# Computed minimum direct gap, ionisation energy and mean nearest-neighbour distance across films that contain zinc

The table lists the minimum direct gap, ionisation energy and mean nearest-neighbour distance of 17 films that contain zinc, calculated with r2SCAN in VASP 6.6.1.

| crystal | crystal structure | film | minimum direct gap (eV) | ionisation energy (eV) | mean nearest-neighbour distance (Å) |
|---|---|---|---|---|---|
| CaZnF4(001) | I4_1/a | 5.5 Å | 5.8 | 8.5 | 1.970 |
| ZnS(001) | P4_2/mnm | 3.8 Å | 3.8 | 6.7 | 2.197 |
| MgZn4S5(11-20) | R3m | 3.9 Å | 3.6 | 6.5 | 2.257 |
| Zn2BeSeS2(010) | Imm2 | 11.1 Å | 3.2 | 6.0 | 2.189 |
| MgZnSeS(11-20) | P3m1 | 10.0 Å | 3.1 | 6.3 | 2.378 |
| ZnTe(110) | zinc blende | 4.3 Å | 2.8 | 5.6 | 2.568 |
| MgZnO2(010) | Cm | 4.9 Å | 2.6 | 5.8 | 1.900 |
| ZnSn2O3(100) | C2/m | 8.9 Å | 2.4 | 5.1 | 2.045 |
| ZnSe(10-10) | wurtzite | 10.5 Å | 2.2 | 5.9 | 2.398 |
| MgZn2O3(010) | Imm2 | 19.4 Å | 2.1 | 6.3 | 1.945 |
| ZnCdSe2(11-20) | R3m | 8.3 Å | 2.0 | 6.0 | 2.464 |
| ZnCdSeS(010) | Pmc2_1 | 14.1 Å | 1.9 | 5.9 | 2.418 |
| ZnHg4Te5(11-20) | R3m | 4.5 Å | 1.7 | 5.3 | 2.710 |
| ZnCd2Te2Se(010) | Imm2 | 8.8 Å | 1.6 | 5.5 | 2.635 |
| ZnHgTeSe(11-20) | P3m1 | 12.9 Å | 1.0 | 5.5 | 2.528 |
| LaZnSbO(100) | P4/nmm | 8.4 Å | 0.8 | 3.1 | 2.457 |
| ZnGeN2(11-20) | R3m | 9.6 Å | 0.5 | 5.4 | 1.847 |

CaZnF4(001) has the highest ionisation energy, 8.5 eV, while LaZnSbO(100) has the lowest, 3.1 eV. Where the minimum direct gap is larger, the ionisation energy is usually higher too. ZnTe(110) and ZnCdSe2(11-20) run against this tendency: ZnTe(110) has the larger minimum direct gap (2.8 eV against 2.0 eV), yet its ionisation energy is lower, 5.6 eV against 6.0 eV. ZnSn2O3(100) and ZnCdSeS(010) form a further exception. The minimum direct gap of ZnSn2O3(100), 2.4 eV, is larger than the 1.9 eV of ZnCdSeS(010), but its ionisation energy, 5.1 eV, is lower than the 5.9 eV of ZnCdSeS(010). Averaged over the 4 crystals that contain oxygen, the ionisation energy is 5.1 eV, against 6.1 eV for the rest.